Using Elk with PW91, we computed the density of states near the Fermi level and Fermi velocity for a set of 6 crystals with the half-Heusler structure, listed in the table that follows. Structural relaxation was done in a separate step with PBE, ahead of these calculations. One column, the mean atomic mass, is simply worked out from the formula rather than calculated.

| crystal | DOS within 0.2 eV of the Fermi level (states/eV per atom) | mean Fermi velocity (×10⁵ m/s) | mean atomic mass (u) |
|---|---|---|---|
| LiMgSb | 0.21 | 5.77 | 51.00 |
| GaAgSi | 0.30 | 9.23 | 68.56 |
| LiMgHg | 0.48 | 8.93 | 77.28 |
| LiMgSn | 0.44 | 8.33 | 49.98 |
| GaAuSi | 0.36 | 10.14 | 98.26 |
| GaCuSi | 0.28 | 9.06 | 53.78 |

GaAuSi stands out with the highest Fermi velocity in the table (10.14 ×10⁵ m/s), and LiMgSb has the lowest Fermi velocity (5.77 ×10⁵ m/s). As a rule, though not without exceptions, a crystal with a higher mean atomic mass in this table also has a higher Fermi velocity. Compare LiMgSb with LiMgSn: the mean atomic mass is higher for LiMgSb (51.00 u against 49.98 u), while the Fermi velocity is lower (5.77 ×10⁵ m/s against 8.33 ×10⁵ m/s). Moving down a group changes the Fermi velocity in a steady upward way here: GaCuSi 9.06 ×10⁵ m/s, GaAgSi 9.23 ×10⁵ m/s, GaAuSi 10.14 ×10⁵ m/s. Of all the crystals, 3 contain silicon. Their mean Fermi velocity is 9.48 ×10⁵ m/s, against 7.68 ×10⁵ m/s for the remaining ones.